# Calculated Debye temperature, elastic constant C33 and volume per atom of crystals of space group P3m1 that contain sulfur

The table lists the Debye temperature, elastic constant C33 and volume per atom of 16 crystals of space group P3m1 that contain sulfur. All values were calculated with SevenNet-0 in SevenNet 0.13.0. Some of these crystals exist only on paper. Whether the others can all be made is not something these calculations show.

| crystal | elastic Debye temperature (K) | C33 (GPa) | volume per atom (Å³) |
|---|---|---|---|
| Cd8Te4Se3S | 139.8 | 58.93 | 32.6 |
| Hg3TeS2 | 119.3 | 68.13 | 30.2 |
| Hg2SeS | 130.8 | 69.47 | 28.9 |
| Cd7HgTe2S6 | 170.0 | 72.38 | 28.7 |
| Cd3HgSeS3 | 177.0 | 77.86 | 27.3 |
| CdHgS2 | 163.0 | 78.41 | 26.7 |
| Mg3TeS2 | 274.4 | 72.11 | 26.5 |
| MgCdSeS | 210.0 | 79.53 | 26.5 |
| ZnCd2HgS4 | 201.9 | 90.64 | 24.9 |
| Zn2TeS | 193.7 | 89.26 | 24.8 |
| ZnHg2S3 | 178.6 | 91.66 | 24.7 |
| ZnHgS2 | 207.9 | 98.37 | 23.5 |
| MgZnSeS | 284.4 | 89.47 | 23.3 |
| Zn5HgSe2S4 | 251.5 | 105.36 | 22.4 |
| CdCu3S4 | 212.7 | 105.46 | 19.4 |
| CdSiCS | 429.6 | 288.94 | 16.0 |

As a rule, a higher elastic constant C33 comes with a smaller volume per atom here, with some exceptions. Cd3HgSeS3 and Mg3TeS2 run the other way. The elastic constant C33 of Cd3HgSeS3, at 77.86 GPa, is higher than the 72.11 GPa of Mg3TeS2, yet the volume per atom of Cd3HgSeS3 is larger, at 27.3 Å³ against 26.5 Å³. Of all entries, Cd8Te4Se3S has the largest volume per atom (32.6 Å³) and CdSiCS the smallest volume per atom (16.0 Å³).